This table gives minimum optical phonon frequency, Debye temperature, longitudinal speed of sound and maximum zone-centre phonon frequency without LO shift for 10 crystals that contain tantalum. The values are not measured. They were calculated with SevenNet-0+D3(BJ), using SevenNet.

| crystal | structure | min. optical phonon at Γ (cm⁻¹) | elastic Debye temperature (K) | longitudinal speed of sound (km/s) | max. phonon at Γ, no LO shift (cm⁻¹) |
|---|---|---|---|---|---|
| LuTaO4 | P2_1 | 98 | 429.9 | 5.39 | 787 |
| NaLiTa2O6 | Pmm2 | 69 | 486.5 | 6.41 | 865 |
| TaBi3O7 | P-1 | 47 | 289.4 | 4.09 | 803 |
| La2LuTaO7 | Cmmm | −131 | 402.7 | 5.42 | 716 |
| MgZrTa2O8 | Cm | 77 | 315.3 | 4.60 | 941 |
| Ba2TaAsO6 | Fm-3m | −261 | 402.7 | 5.79 | 735 |
| TaNbGa2O8 | P2 | 116 | 491.8 | 6.44 | 787 |
| YTaO4 | P2_1 | 97 | 455.9 | 5.81 | 780 |
| TaGaO4 | P2/c | 107 | 472.8 | 6.09 | 796 |
| ScTaO4 | P2_1 | 106 | 520.1 | 6.37 | 802 |

The Debye temperature is highest for ScTaO4, at 520.1 K, and lowest for TaBi3O7, at 289.4 K. The longitudinal speed of sound and the Debye temperature tend to rise together: a higher longitudinal speed of sound usually goes with a higher Debye temperature. The tendency does not hold for Ba2TaAsO6 and LuTaO4. For Ba2TaAsO6, the longitudinal speed of sound is 5.79 km/s and the Debye temperature is 402.7 K. For LuTaO4, they are 5.39 km/s and 429.9 K. So Ba2TaAsO6 has the higher longitudinal speed of sound but the lower Debye temperature. In the table of phonon frequencies, a negative value stands for an imaginary frequency. An imaginary frequency means that the structure is not stable in this form.